# Exercise: change in volume per atom and density of states near the Fermi level across point defects in crystals that contain silicon

Here 12 point defects in crystals that contain silicon are compared by their change in volume per atom and density of states near the Fermi level, each value calculated with r2SCAN+D3(BJ)-ATM as implemented in the unnamed plane-wave code.

```
crystal	crystal structure	defect	change in volume (%)	DOS within 0.4 eV of the Fermi level (states/eV per atom)
Si3Ge2C	Cm	B-doped, cell of 36 atoms	-2.66	0.1
Si3C	Imm2	1.85% B	-1.34	0.1
Si2GeSnC2	Imm2	B-doped, cell of 30 atoms	-0.80	0.2
TaSiC2	P3m1	Ga-doped, cell of 32 atoms	1.14	0.2
PdPtSi2	P2_1/m	In-doped, −3% biaxial strain in the (010) plane, cell of 32 atoms	1.29	0.2
TaW2Si6	C2/m	V-doped, cell of 45 atoms	-0.86	0.2
ThCu2Si2	I4/mmm	La-doped, cell of 25 atoms	0.52	0.2
ZrHfTi2Si8	Cm	25% Ta	0.43	0.3
NbWSi2C4	P3m1	N-doped, cell of 32 atoms	-0.61	0.3
WSiC2	P3m1	16.7% Sc	1.95	0.3
Ti3IrSi4	Pm	6.25% Bi	4.04	0.5
TaV2MoSi4	Pmm2	25% Zr	5.15	0.5
```

Next, set change in volume per atom against density of states near the Fermi level. On the whole, the crystals with a larger change in volume per atom are those with a higher density of states near the Fermi level. Against the tendency, In-doped PdPtSi2 combines a larger change in volume per atom than N-doped NbWSi2C4 (1.29 % against −0.61 %) with a density of states near the Fermi level that is lower (0.2 states/eV per atom against 0.3 states/eV per atom). If only the 6 crystals that contain carbon are taken, the mean change in volume per atom is −0.39 %. Without them it is 1.76 %. Of all entries, TaV2MoSi4 with 25% Zr shows the largest change in volume per atom (5.15 %), while B-doped Si3Ge2C shows the smallest (−2.66 %).